Each row gives the calculated mean nearest-neighbour distance and band gap of one of 15 films that contain aluminium (r2SCAN+rVV10, the unnamed code).

| crystal | crystal structure | film | mean nearest-neighbour distance (Å) | band gap (eV) |
|---|---|---|---|---|
| AlGaIn3P5(010) | Cm | 4.0 Å | 2.355 | 2.19 |
| Nb2Al3Cu(10-10) | P6_3/mmc | 13.3 Å | 2.600 | 0.00 |
| AlCu2BS4(100) | I-4 | 7.6 Å | 2.021 | 1.43 |
| AlGa3PN3(010) | Cm | 6.7 Å | 1.916 | 2.00 |
| Mg2AlAgS4(100) | I-42m | 14.2 Å | 2.307 | 1.98 |
| NbAlO4(010) | Pbcn | 11.3 Å | 1.828 | 3.19 |
| ThAl2(11-20) | P6/mmm | 4.4 Å | 2.792 | 0.00 |
| Al6CoNi3Ru2(010) | Cmmm | 12.5 Å | 2.448 | 0.00 |
| ScAl2InO6(010) | P2_1/c | 5.1 Å | 1.844 | 2.85 |
| Al5CoRu(100) | – | 9 Å, Ru at the surface | 2.461 | 0.00 |
| Al3Ag(010) | – | 12 Å, Ag at the surface | 2.727 | 0.00 |
| Al3GaP2N2(11-20) | P3m1 | 5.2 Å | 2.024 | 1.65 |
| AlN(110) | zinc blende | 9.3 Å | 1.840 | 3.10 |
| Al6NiAg(010) | – | 12 Å, Ni at the surface | 2.581 | 0.00 |
| ScAlN2(010) | Pna2_1 | 10.3 Å | 1.899 | 2.95 |

The largest mean nearest-neighbour distance belongs to ThAl2(11-20) (2.792 Å), the smallest to NbAlO4(010) (1.828 Å). Where the band gap is larger, the mean nearest-neighbour distance tends to be smaller. Compare AlGaIn3P5(010) and AlCu2BS4(100): the band gap is 2.19 eV against 1.43 eV, so larger for AlGaIn3P5(010), but the mean nearest-neighbour distance of AlGaIn3P5(010), 2.355 Å, is larger than the 2.021 Å of AlCu2BS4(100). AlGa3PN3(010) and Mg2AlAgS4(100) almost match in band gap (2.00 eV against 1.98 eV). Their mean nearest-neighbour distances, 1.916 Å and 2.307 Å, do not.